## Crystals of space group P3m1 that contain arsenic, with calculated lattice parameter a and density

Values of lattice parameter a and density for 10 crystals of space group P3m1 that contain arsenic. They were calculated in SIESTA with PW91. Mean atomic mass does not depend on the calculations. The formula fixes it.

| crystal | a (Å) | mean atomic mass (u) | density (g/cm³) |
|---|---|---|---|
| Al2InSb2As | 4.3970 | 81.2 | 4.5 |
| InBSbAs | 4.0304 | 80.6 | 5.5 |
| Ga2InAs3 | 4.1852 | 79.8 | 5.1 |
| AlGaInAs3 | 4.1861 | 72.7 | 4.7 |
| ScGaAs2 | 4.1836 | 66.1 | 4.2 |
| Mg2AsI | 4.1910 | 62.6 | 3.7 |
| GaAlAs2 | 4.0646 | 61.6 | 4.3 |
| ScGa2B3As6 | 3.6923 | 55.5 | 4.8 |
| B2SbAs | 3.5870 | 54.6 | 5.5 |
| Al2InAsN2 | 3.5575 | 45.3 | 4.6 |

The lattice parameter a of Al2InSb2As is 4.3970 Å, the largest here. The lattice parameter a of Al2InAsN2 is 3.5575 Å, the smallest here. The mean atomic mass follows the lattice parameter a in most cases. A larger lattice parameter a tends to mean a higher mean atomic mass. Mg2AsI goes against this: its lattice parameter a is larger than that of InBSbAs (4.1910 Å against 4.0304 Å), yet its mean atomic mass is lower (62.6 u against 80.6 u). Ga2InAs3 and Mg2AsI have nearly the same lattice parameter a, 4.1852 Å and 4.1910 Å. Their mean atomic mass differs clearly: 79.8 u for Ga2InAs3, 62.6 u for Mg2AsI. Split the table by whether the crystals contain boron. The 3 that do have a mean lattice parameter a of 3.7699 Å. The others average 4.1093 Å.

PW91 tends to overestimate volumes slightly. This makes the densities slightly too low.